# Formation energy and volume per atom for crystals that contain niobium

I ran MACE-MPA-0+D3(BJ) calculations in MACE for 7 crystals that contain niobium, and the table gives the resulting formation energy and volume per atom.

| crystal | formation energy (eV/atom) | volume per atom (Å³) |
|---|---|---|
| NbAgSe2O7 (Cmcm) | -1.425 | 14.3 |
| Nb2PbAs2O9 (I4/mmm) | -1.922 | 13.1 |
| Sc2TaNbN4O2 (Amm2) | -1.902 | 16.2 |
| TaNbCl8 (C2) | -1.500 | 24.9 |
| Sc2TaNbO8 (I-4) | -3.266 | 11.0 |
| BaNaTiNbO6 (F-43m) | -2.949 | 12.8 |
| Rb3TaNb2O9 (Cm) | -2.650 | 13.8 |

The highest formation energy in the table belongs to NbAgSe2O7 (-1.425 eV/atom), and the lowest to Sc2TaNbO8 (-3.266 eV/atom). As a rule, though not without exceptions, a higher formation energy goes together with a larger volume per atom in this table. An exception is NbAgSe2O7: its formation energy (-1.425 eV/atom) is higher than that of Sc2TaNbN4O2 (-1.902 eV/atom), yet its volume per atom (14.3 Å³) is smaller than that of Sc2TaNbN4O2 (16.2 Å³).